## Titanium vacancies in crystals that contain oxygen: calculated defect formation energy and maximum atomic spin moment

The following data cover 10 titanium vacancies in crystals that contain oxygen. For each crystal they give the defect formation energy and maximum atomic spin moment, calculated with PBEsol in Quantum ESPRESSO 7.5.

| crystal | crystal structure | defect | defect formation energy (eV) | max. spin moment of an atom (μB) |
|---|---|---|---|---|
| TiMnO3 | R3c | Ti vacancy, cell of 39 atoms | 5.3 | 3.6 |
| MgTiO3 | C2/m | Ti vacancy, cell of 29 atoms | 14.8 | 1.0 |
| ZrTi2Pb3O9 | Pmm2 | Ti vacancy, cell of 29 atoms | 13.7 | 0.7 |
| BaSr2Ti3O9 | P-3m1 | Ti vacancy (site 1 of 2), cell of 29 atoms | 15.3 | 0.5 |
| Ba2TiO4 | I4/mmm | Ti vacancy, cell of 34 atoms | 14.2 | 0.5 |
| ZrTi3O8 | Cmmm | Ti vacancy (site 2 of 2), cell of 23 atoms | 15.2 | 0.5 |
| Ba2SrTi3O9 | Amm2 | Ti vacancy (site 1 of 3), cell of 29 atoms | 14.9 | 0.4 |
| BaTiO3 | cubic perovskite | Ti vacancy, cell of 34 atoms | 14.4 | 0.2 |
| HfTi2VO8 | Cmmm | Ti vacancy, cell of 23 atoms | 10.8 | 0.0 |
| TiVO4 | Cmmm | Ti vacancy, cell of 23 atoms | 7.9 | 0.0 |

Knowing the defect formation energy of a crystal in this table says little about its maximum atomic spin moment. The Ti vacancy in BaSr2Ti3O9 shows the highest defect formation energy in the table, with 15.3 eV. The Ti vacancy in TiMnO3 lies at the other end, with 5.3 eV. Averaged over the 4 crystals that contain barium, the defect formation energy is 14.7 eV. For the rest of the table the mean is 11.3 eV.